We take 6 crystals of space group C2/m that contain arsenic and compare their density and lattice parameter c, calculated with LDA using VASP. The mean atomic mass column comes from the formula alone, not from the calculations.

| crystal | mean atomic mass (u) | density (g/cm³) | c (Å) |
|---|---|---|---|
| RbKRe4As4 | 116.91 | 9.1 | 7.30 |
| Lu3In2As5 | 112.92 | 8.5 | 9.74 |
| NbAs2 | 80.92 | 7.7 | 7.73 |
| BiAs6 | 94.07 | 7.4 | 8.36 |
| LiAsI4 | 98.24 | 5.3 | 7.02 |
| VCd2AsO7 | 42.06 | 5.2 | 6.88 |

The highest density belongs to RbKRe4As4, at 9.1 g/cm³, and the lowest density to VCd2AsO7, at 5.2 g/cm³. On the whole, the crystals with a higher density are also the ones with a higher mean atomic mass. Take NbAs2 and LiAsI4: the density is higher for NbAs2 (7.7 g/cm³ against 5.3 g/cm³), but the mean atomic mass is lower (80.92 u against 98.24 u). The volume per atom decides it here. For LiAsI4 it is 30.79 Å³, for NbAs2 only 17.46 Å³. Since density is the mean atomic mass divided by that volume, LiAsI4 ends up less dense even though its atoms are heavier.